Poisson's ratio and longitudinal speed of sound of crystals of space group P3m1 that contain tin

This table summarizes calculated values of Poisson's ratio and longitudinal speed of sound for 9 crystals of space group P3m1 that contain tin. Each value comes from MACE-MPA-0, as implemented in MACE.

```
crystal,Poisson's ratio,longitudinal speed of sound (km/s)
AuPd3SnBi,0.4499,2.95
CuPdSnBi,0.3690,3.25
SiSn3Pb2,0.3660,2.82
Ge5Sn7,0.3485,3.42
MgSnPbS3,0.3061,4.10
MgSnPbSe3,0.3060,3.59
Si3Sn,0.3014,5.65
MgSnPbTe3,0.2768,3.27
Si11Sn,0.2719,7.09
```

On the whole, the longitudinal speed of sound is lower where the Poisson's ratio is higher, although the trend is not strict. An example of an exception is provided by MgSnPbS3 and MgSnPbTe3. The Poisson's ratio is higher for MgSnPbS3 (0.3061) than for MgSnPbTe3 (0.2768), but the longitudinal speed of sound is higher for MgSnPbS3, at 4.10 km/s against 3.27 km/s.